Calculated with PBE in the unnamed plane-wave code, the band gaps of 7 crystals of space group R-3 that contain tin are collected in the table below. Unlike the other columns, the mean atomic mass comes directly from the formula.

```
crystal   mean atomic mass (u)  band gap (eV)
CaSnF6                      34            5.5
SnH                         60            1.6
Sn                         119            0.0
Hf2SnSe6                   106            0.2
W6Sn                       175            0.0
HfSn2Se6                    99            0.3
MgSn6N                      94            0.0
```

As a rule, a larger band gap goes with a lower mean atomic mass in this table, though not in every case. Against the tendency, Hf2SnSe6 has a larger band gap than MgSn6N (0.2 eV against 0.0 eV) and still a mean atomic mass that is higher, 106 u against 94 u.